Results for sheets that contain selenium: band gap and ionisation energy

The table below gives the band gap and ionisation energy of 15 sheets that contain selenium, all calculated with r2SCAN+rVV10 in VASP. I should mention that the crystal structures were relaxed beforehand with PBE+D3(BJ), not with the method used here.

```
crystal	form	band gap (eV)	ionisation energy (eV)
ZrSe2	4 layers	0.48	5.83
Bi2Sb2Te5Se	2 layers	0.52	5.02
GeSn2Se6	single layer	0.60	6.11
Bi2Se3	2 layers	0.73	5.78
TiSeS	single layer	0.75	6.48
HfSe2	single layer	0.84	5.83
PtSe2	parallel, Se over Se	0.99	5.60
MoSe2	3 layers	1.02	5.19
Bi5SbTe8Se	single layer	1.05	5.41
Sb2TeSe2	single layer	1.08	5.60
Hf2SeS3	2 layers	1.09	6.24
WMoSe4	3 layers	1.09	5.14
W2TeSe3	2 layers	1.13	4.64
WSe2	turned 180°, Se over a hollow	1.49	5.20
Al2SeS	2 layers	1.97	6.05
```

As far as this table goes, knowing the band gap of a crystal tells you little about its ionisation energy. Split the table into the 3 crystals that contain sulfur and the rest, and the mean ionisation energy is 6.26 eV in the first group and 5.45 eV in the second. Of all the crystals here, TiSeS has the highest ionisation energy (6.48 eV) and W2TeSe3 the lowest (4.64 eV).